Below are 12 crystals of two elements. Their minimum optical phonon frequency and volume per atom come from r2SCAN calculations carried out in VASP. Only the mean atomic mass is taken from the formula. The other values are calculated.

```
crystal,structure,mean atomic mass (u),min. optical phonon at Γ (cm⁻¹),volume per atom (Å³)
CoSi,Pnma,43.5,152.0,11.3
PtW2,fluorite,187.6,129.3,18.5
MnFe,WC type,55.4,204.7,10.1
CsO2,I4/mmm,55.0,135.5,23.1
Al2Ni,I4/mmm,37.6,210.4,13.0
RbO,Immm,50.7,91.3,22.2
WMo3,Cmmm,117.9,105.0,15.8
TaAl,WC type,104.0,175.9,17.0
LaHg3,Cu3Au type,185.2,41.3,26.8
Si2Sn,Imm2,58.3,75.6,24.7
WS3,P6/mmm,70.0,-137.3,27.6
GaNi3,Cu3Au type,61.5,179.8,11.1
```

The minimum optical phonon frequency ranges from −137.3 cm⁻¹ for WS3 to 210.4 cm⁻¹ for Al2Ni. A higher minimum optical phonon frequency tends to go with a smaller volume per atom in this table. The tendency does not hold for CsO2 and WMo3. Although CsO2 has the higher minimum optical phonon frequency, 135.5 cm⁻¹ compared with 105.0 cm⁻¹, its volume per atom of 23.1 Å³ is larger than the 15.8 Å³ of WMo3. Al2Ni and GaNi3 form a further exception: Al2Ni has the higher minimum optical phonon frequency (210.4 cm⁻¹ against 179.8 cm⁻¹), yet its volume per atom of 13.0 Å³ is larger than the 11.1 Å³ of GaNi3. A mean minimum optical phonon frequency of 32.3 cm⁻¹ holds for the 3 crystals that contain tungsten, against 140.7 cm⁻¹ for the rest. In the table of phonon frequencies, a negative value stands for an imaginary frequency. An imaginary frequency means that the structure is not stable in this form.